# Computed band gaps of crystals of space group Pm that contain tin

We compute the band gaps of 14 crystals of space group Pm that contain tin with PBE, using SIESTA, and collect the results in the table. Before these calculations, we relax the crystal structures with PBEsol. We derive the mean atomic mass from the formula, not from the calculations.

\begin{tabular}{lrr}
\hline
crystal & mean atomic mass (u) & band gap (eV) \\
\hline
SiGeSn2O8 & 38.84 & 1.317 \\
Si3GeSn2N8 & 36.17 & 2.113 \\
WSnO5 & 54.65 & 0.310 \\
Si7Ge8Sn & 56.02 & 0.322 \\
SiGe2SnO8 & 35.00 & 1.547 \\
Zn3Pd3GeSn & 88.34 & 0.000 \\
GeSn5N8 & 55.59 & 0.307 \\
SiGeSnN4 & 39.35 & 1.626 \\
CoNi3Cu2Sn2 & 74.94 & 0.000 \\
Ge3Sn3N8 & 49.01 & 0.838 \\
Ge5SnN8 & 42.42 & 1.546 \\
BaSn2PbO6 & 67.79 & 0.806 \\
Ni2CuAg3Sn2 & 92.75 & 0.000 \\
Ni2Cu3AgSn2 & 81.66 & 0.000 \\
\hline
\end{tabular}

Crystals with a larger band gap mostly have a lower mean atomic mass. BaSn2PbO6 and WSnO5 run against this tendency: BaSn2PbO6 has the larger band gap of the two (0.806 eV against 0.310 eV), yet its mean atomic mass, 67.79 u, is higher than that of WSnO5, 54.65 u. The mean band gap reaches 0.000 eV among the 3 crystals that contain copper and 0.976 eV among the rest.

As is usual for PBE, the calculated band gaps tend to fall below measured values.